## Density of states near the Fermi level, minimum optical phonon frequency, maximum zone-centre phonon frequency without LO shift and density of crystals that contain carbon

Using the unnamed code with r2SCAN+rVV10, the density of states near the Fermi level, minimum optical phonon frequency, maximum zone-centre phonon frequency without LO shift and density were calculated for 6 crystals that contain carbon, and the results are collected in the table below.

| crystal | structure | DOS within 0.2 eV of the Fermi level (states/eV per atom) | min. optical phonon at Γ (cm⁻¹) | max. phonon at Γ, no LO shift (cm⁻¹) | density (g/cm³) |
|---|---|---|---|---|---|
| Ti2CO2 | I4/mmm | 0.09 | −220.1 | 749.5 | 3.69 |
| TiAlMoC | P-3m1 | 0.29 | 97.0 | 652.6 | 5.66 |
| Ti2Te2C | I4/mmm | 0.73 | 98.7 | 536.5 | 5.34 |
| Ti2Se2C | I4/mmm | 0.39 | 138.7 | 534.7 | 4.54 |
| Ti2CCl2 | P-3m1 | 0.29 | 146.8 | 613.4 | 3.85 |
| Ti2CS2 | I4/mmm | 0.24 | 159.2 | 569.0 | 3.22 |

When the crystals are compared, those with a higher maximum zone-centre phonon frequency without LO shift usually show a lower density of states near the Fermi level, though there may be exceptions. TiAlMoC departs from this tendency: its maximum zone-centre phonon frequency without LO shift is higher than that of Ti2CS2 (652.6 cm⁻¹ against 569.0 cm⁻¹), yet its density of states near the Fermi level is higher (0.29 states/eV per atom against 0.24 states/eV per atom).

Of the crystals in the table, Ti2Te2C has the highest density of states near the Fermi level, at 0.73 states/eV per atom, and Ti2CO2 has the lowest density of states near the Fermi level, at 0.09 states/eV per atom. With 536.5 cm⁻¹ and 534.7 cm⁻¹, Ti2Te2C and Ti2Se2C are very close in maximum zone-centre phonon frequency without LO shift. Their density of states near the Fermi level, however, is 0.73 states/eV per atom for Ti2Te2C and 0.39 states/eV per atom for Ti2Se2C. Some of the phonon frequencies in the table are listed as negative numbers. These represent imaginary frequencies, and they show that the structure is not stable in the form given here.